Crystals that contain lead: calculated formation energy, volume per atom, band gap and density

The following table gathers calculated values of the formation energy, volume per atom, band gap and density for 17 crystals that contain lead. All of them come from r2SCAN calculations carried out in the unnamed plane-wave code.

```
crystal              formation energy (eV/atom)  volume per atom (Å³)  band gap (eV)  density (g/cm³)
CsRb3Pb4Br12 (Pm)                        −1.591                36.667            3.2             4.93
Sr2HfPbO6 (I4/m)                         −2.772                14.163            2.9             7.70
CsRbPb2I6 (Pmn2_1)                       −1.337                45.424            2.9             5.10
CdPb2Cl6 (I4/mmm)                        −1.215                26.953            2.7             5.06
Cs2RbPb3I9 (P-3m1)                       −1.291                50.796            1.7             4.61
Li2PbSb2O7 (I4/mmm)                      −1.665                11.881            1.3             6.72
Si4PbC5 (I-4m2)                           0.106                11.662            1.2             5.40
Sr2HfPbO6 (P4/mmm)                       −2.717                14.497            1.1             7.52
SnPb6Se7 (R-3m)                          −0.642                29.159            0.5             7.79
Cu2PbS2 (I4/mmm)                         −0.350                17.900            0.3             7.39
CaPb2 (Pnma)                             −0.440                30.940            0.0             8.13
Mg2Pb2As3P (R3m)                         −0.233                28.519            0.0             5.23
SnPb (I-4m2)                              0.124                30.036            0.0             9.01
Nb3SnPb2O9 (P-3m1)                       −2.116                13.321            0.0             7.94
HgSnPb2Te4 (P2/m)                        −0.309                32.489            0.0             7.95
Ta2SiGe4Pb (P-42m)                        0.646                25.923            0.0             7.11
MgPb3O4 (P4/mmm)                         −1.392                17.696            0.0             8.33
```

In this set, no crystal exceeds SnPb in density (9.01 g/cm³), and none falls below Cs2RbPb3I9 (4.61 g/cm³). As a rule, crystals with a larger band gap tend to have a lower density, though the tendency is not strict.

The tendency breaks down for Sr2HfPbO6 (I4/m) and Mg2Pb2As3P: Sr2HfPbO6 (I4/m) has the larger band gap of the two (2.9 eV against 0.0 eV), yet its density (7.70 g/cm³) is higher than that of Mg2Pb2As3P (5.23 g/cm³). Averaged over the 3 crystals that contain rubidium, the density is 4.88 g/cm³, compared with 7.23 g/cm³ for the remaining ones.